# Mean nearest-neighbour distance, Drude plasma energy and basal-plane product of resistivity and mean free path for crystals that contain silver

This table holds 10 crystals that contain silver. Its columns give the mean nearest-neighbour distance, Drude plasma energy and basal-plane product of resistivity and mean free path. All values came from PBE calculations in GPAW 26.7.0.

| crystal | structure | mean nearest-neighbour distance (Å) | Drude plasma energy (eV) | basal-plane product of resistivity and mean free path (×10⁻¹⁶ Ω m²) |
|---|---|---|---|---|
| KAg | P4/mmm | 3.5585 | 2.4 | 56.096 |
| TiAl2Ag | P-6m2 | 2.8101 | 3.7 | 13.028 |
| YAg2 | I4/mmm | 3.0442 | 4.4 | 15.963 |
| TiTaAg2 | P4/mmm | 2.8549 | 5.7 | 6.301 |
| Al2NiAg | P-6m2 | 2.5545 | 6.2 | 10.574 |
| LiAg | I4_1/amd | 2.8137 | 6.7 | 12.439 |
| AlAg | WC type | 2.8045 | 6.9 | 12.071 |
| AgIr | P4/mmm | 2.6937 | 7.1 | 4.037 |
| AgAu | P4/mmm | 2.9205 | 8.4 | 8.819 |
| Al3Ag | P4/mmm | 2.8618 | 9.4 | 6.576 |

The basal-plane product of resistivity and mean free path ranged from 4.037 ×10⁻¹⁶ Ω m² for AgIr to 56.096 ×10⁻¹⁶ Ω m² for KAg. We saw a tendency in the table. Where the Drude plasma energy was higher, the basal-plane product of resistivity and mean free path was mostly smaller. An exception appeared with AlAg. Its Drude plasma energy of 6.9 eV exceeded the 5.7 eV of TiTaAg2. Its basal-plane product of resistivity and mean free path of 12.071 ×10⁻¹⁶ Ω m² was nonetheless larger than that of TiTaAg2, which was 6.301 ×10⁻¹⁶ Ω m².